Computed band gaps of selected crystals of space group Pbcn that contain oxygen

Using GPAW with LDA, the band gaps of 8 crystals of space group Pbcn that contain oxygen were calculated, and they are listed in the following table. The crystal structures had been relaxed with PBEsol before these calculations. The mean atomic mass is taken from the formula, so it is not an output of the calculations.

```
crystal	band gap (eV)	mean atomic mass (u)
TiO2	2.60	26.6
GeO2	1.80	34.9
In2O3	0.88	55.5
Al2O3	5.56	20.4
SnO2	1.19	50.2
HfO2	4.59	70.2
La2O3	3.87	65.2
Ga2O3	2.46	37.5
```

The band gap ranges from 0.88 eV for In2O3 to 5.56 eV for Al2O3. No clear connection between the mean atomic mass and the band gap can be seen in this table. For Al2O3 5.56 eV, Ga2O3 2.46 eV, In2O3 0.88 eV, one element goes down its group from crystal to crystal, and each step lowers the band gap.

The band gaps here come from LDA, which usually gives smaller values than measurements.